The minimum direct gap and effective hole mass of 13 crystals that contain zinc were calculated with GLLB-SC by means of GPAW. The values are reported in the table below. All calculations were performed on structures that had been relaxed with PBEsol beforehand. Unlike the other quantities, the mean atomic mass follows from the formula and is not a calculated result.

| crystal | structure | minimum direct gap (eV) | mean atomic mass (u) | hole mass (mₑ) |
|---|---|---|---|---|
| LiZnPO4 | I-4 | 8.194 | 24 | 3.5 |
| ZnSiO3 | Ibam | 6.640 | 28 | 1.7 |
| ZnF2 | P6_222 | 8.289 | 34 | 2.6 |
| ZnGeO3 | R-3 | 4.576 | 37 | 2.3 |
| Zn2BeS3 | P3m1 | 4.601 | 39 | 0.5 |
| Zn2GaInO5 | P6_3/mmc | 3.140 | 44 | 2.2 |
| Zn2SnS3 | P3m1 | 1.735 | 58 | 0.6 |
| MgZnHgS3 | P3m1 | 2.124 | 64 | 0.5 |
| ZnBeTeSe | P3m1 | 2.386 | 70 | 0.3 |
| ZnCdSeS | R3m | 2.272 | 72 | 0.3 |
| Zn3CdSe4 | P-43m | 2.017 | 78 | 0.3 |
| ZnCd3Se4 | Cm | 1.569 | 90 | 0.3 |
| Zn3PbTe2Se2 | Cm | 1.899 | 102 | 0.6 |

A mean effective hole mass of 2.4 mₑ is obtained for the 4 crystals that contain oxygen, as compared with 0.7 mₑ for the others. As a rule, though not without exceptions, the crystals with the larger effective hole masses are those with the lower mean atomic masses. An exception is provided by Zn3PbTe2Se2 and ZnBeTeSe. The effective hole mass is larger for Zn3PbTe2Se2, at 0.6 mₑ compared with 0.3 mₑ, yet the mean atomic mass of Zn3PbTe2Se2 is higher, at 102 u compared with 70 u.